## Point defects in crystals that contain carbon: distance to the site's neighbours and change in volume per atom

Calculations with PBEsol in GPAW 26.7.0 gave the distance to the site's neighbours and change in volume per atom listed here. The table holds 12 point defects in crystals that contain carbon.

```
crystal    crystal structure                      defect  mean distance to neighbours (Å)  change in volume (%)
TaSiC2                  P3m1                     12.5% V                             1.95                 −1.47
SiC                   P6_3mc                       25% B                             1.91                 −5.28
Nb4AlRuC2              P-3m1                       25% B                             2.23                  0.85
GeC              zinc blende                       25% P                             2.31                 16.10
HfC                rock salt  Zr-doped, cell of 32 atoms                             2.32                  0.18
Si3C                  Pmn2_1   N-doped, cell of 32 atoms                             1.94                 −0.29
Si5C                   P-6m2  Sn-doped, cell of 36 atoms                             2.48                  1.60
BaCO3                   C2/m                       25% B                             1.37                  1.27
Hf2SnC              P6_3/mmc                       25% Y                             2.42                  5.74
Ge3C                   P-4m2                    4.17% Ga                             2.13                  0.01
HfSiC2                  P3m1                     5.56% P                             2.36                  2.89
Ta3Nb2C5                C2/m                    16.7% Hf                             2.25                  1.03
```

GeC with 25% P has the largest change in volume per atom, at 16.10 %. SiC with 25% B has the smallest, at −5.28 %. Compare change in volume per atom and distance to the site's neighbours. In most cases, the crystal with the larger change in volume per atom also has the larger distance to the site's neighbours. Compare BaCO3 with 25% B with Ge3C with 4.17% Ga. BaCO3 with 25% B has the larger change in volume per atom: 1.27 % against 0.01 %. Its distance to the site's neighbours is smaller, though: 1.37 Å against 2.13 Å.